**Change in volume per atom, distance to the site's neighbours and substitution energy in silicon-doped crystals that contain arsenic**

This entry collects change in volume per atom, distance to the site's neighbours and substitution energy for 11 silicon-doped crystals that contain arsenic. None of the values is measured: I calculated all of them in UPET 0.3.1 with PET-MAD-S 1.6.

\begin{tabular}{lrrrrr}
\hline
crystal & crystal structure & defect & change in volume (\%) & mean distance to neighbours (Å) & substitution energy (eV) \\
\hline
Th4AsP3 & Im-3m & Si-doped, cell of 32 atoms & 0.064 & 3.10 & 1.50 \\
Ga3In3As4P2 & C222 & Si-doped, cell of 24 atoms & 0.532 & 2.47 & 1.42 \\
YCuAs2 & P4/nmm & Si-doped, cell of 32 atoms & -0.252 & 2.38 & 1.17 \\
AlGa3SbAs3 & Pmm2 & Si-doped, cell of 32 atoms & -0.181 & 2.41 & 1.39 \\
ZnGeAs2 & I-42d & Si-doped, cell of 40 atoms & -0.493 & 2.39 & -0.21 \\
GaInAsP & Pm & Si-doped, cell of 24 atoms & -0.320 & 2.48 & 1.41 \\
Al6SbAs4P & P3m1 & Si-doped, cell of 48 atoms & 0.121 & 2.40 & 2.06 \\
Cu3AsS4 & I-42m & Si-doped, cell of 32 atoms & -1.174 & 2.15 & -2.13 \\
GaAl3As4 & Pm & Si-doped, cell of 32 atoms & -0.403 & 2.40 & 0.76 \\
Al2SbAs & P-4m2 & Si-doped, cell of 32 atoms & -0.475 & 2.52 & 1.09 \\
Al3Ga3SbAs3P2 & P31m & Si-doped, cell of 36 atoms & -0.405 & 2.41 & 0.78 \\
\hline
\end{tabular}

No crystal here exceeds the substitution energy of Si-doped Al6SbAs4P, which is 2.06 eV, and none falls below that of Si-doped Cu3AsS4, which is −2.13 eV. I see a general tendency for the change in volume per atom to be larger in crystals whose substitution energy is higher. The tendency does not hold for Si-doped Al2SbAs and Si-doped GaAl3As4: with 1.09 eV the substitution energy of Si-doped Al2SbAs is higher than the 0.76 eV of Si-doped GaAl3As4, while the change in volume per atom of Si-doped Al2SbAs, −0.475 %, is smaller than that of Si-doped GaAl3As4, −0.403 %. The substitution energy hardly differs between Si-doped Ga3In3As4P2 (1.42 eV) and Si-doped GaInAsP (1.41 eV), yet the change in volume per atom does: 0.532 % against −0.320 %. The defect energies are for neutral defects, with atoms exchanged with the pure elements.